## The formation energies of crystals that contain platinum

This table brings together 10 crystals that contain platinum and their formation energies. The numbers come from r2SCAN+D3(BJ) calculations run in GPAW 26.7.0. Keep in mind that the mean atomic mass column is taken from the formula, not from the calculations.

```
crystal    structure  formation energy (eV/atom)  mean atomic mass (u)
ZrPt3S8        P-3m1                       -0.78                    78
TiPtTe2S2       P2/m                       -0.77                    94
PtSnS4          P2/m                       -0.58                    74
Pt4Se5S3        P3m1                       -0.46                   106
Pt2Se3S         P2/m                       -0.45                   110
Pt3TeSe4S         Cm                       -0.44                   118
Pt2TeSe3       P-3m1                       -0.42                   126
TaPtTe5         Cmcm                       -0.40                   145
Pt8TeSe7         R3m                       -0.33                   140
PtW2MoTe8         Pm                       -0.15                   140
```

The formation energy ranges from -0.78 eV/atom for ZrPt3S8 up to -0.15 eV/atom for PtW2MoTe8. If you sort the crystals by formation energy, the mean atomic mass generally climbs along with it, if not at every single step. Not all crystals follow this pattern. The formation energy is higher for PtW2MoTe8 (-0.15 eV/atom) than for TaPtTe5 (-0.40 eV/atom), whereas the mean atomic mass of PtW2MoTe8 (140 u) is lower than that of TaPtTe5 (145 u). On average, the formation energy is -0.58 eV/atom for the 6 crystals that contain sulfur and -0.33 eV/atom for the rest.